**Calculated minimum direct gaps of crystals that contain sulfur**

The values in this table are calculated minimum direct gaps for 12 crystals that contain sulfur, obtained with r2SCAN as implemented in GPAW. Before these calculations, all structures had been relaxed with LDA. The mean atomic mass is taken from the formula rather than from the calculations.

```
crystal	minimum direct gap (eV)	mean atomic mass (u)
K2S (antifluorite)	3.25	36.8
NaAlSeS (R3m)	3.09	40.3
ZnS (wurtzite)	3.00	48.7
ZnAl2Se2S2 (Cmm2)	2.75	48.8
K3NaS2 (Fd-3m)	2.31	34.1
SnS2 (I-42d)	2.08	60.9
ZnGa2Se2S2 (Cmm2)	1.98	61.0
AlGa2InS6 (R3)	1.92	47.4
NaAg3S2 (Fd-3m)	1.62	68.5
ZnIn2Se2S2 (Cmm2)	1.58	73.9
FeAsS (P2_1/c)	1.11	54.3
NaAg2SbS4 (I-42m)	0.98	61.1
```

- Where the minimum direct gap is larger, the mean atomic mass is mostly lower.
- NaAlSeS and K3NaS2 go against this tendency. The minimum direct gap of NaAlSeS is larger (3.09 eV against 2.31 eV), yet its mean atomic mass is higher: 40.3 u against 34.1 u.
- K2S has the largest minimum direct gap, 3.25 eV, while NaAg2SbS4 has the smallest, 0.98 eV.

The calculations do not settle which of these crystals can actually be made. Some of them exist only on paper.